Table of lattice parameter c and density for crystals of space group I-4 that contain sulfur

Below are 7 crystals of space group I-4 that contain sulfur. We calculated their lattice parameter c and density with optB88-vdW, using VASP.

| crystal | c (Å) | density (g/cm³) |
|---|---|---|
| BeAu2SnS4 | 10.60 | 6.33 |
| In4SeC2S | 10.84 | 5.63 |
| Ga4SeC2S | 9.96 | 5.10 |
| BeAg2SnS4 | 10.41 | 4.56 |
| Al4SeC2S | 9.78 | 3.14 |
| Li2BeSnS4 | 10.26 | 2.82 |
| Na2BeSnS4 | 8.99 | 2.79 |

Of all crystals in the table, BeAu2SnS4 has the highest density (6.33 g/cm³). Na2BeSnS4 has the lowest density (2.79 g/cm³). Compare the lattice parameter c and density columns. Mostly, where the lattice parameter c is larger, the density is higher too. Take In4SeC2S and BeAu2SnS4. The lattice parameter c of In4SeC2S is larger (10.84 Å vs. 10.60 Å), but its density is lower (5.63 g/cm³ vs. 6.33 g/cm³). This goes against the trend.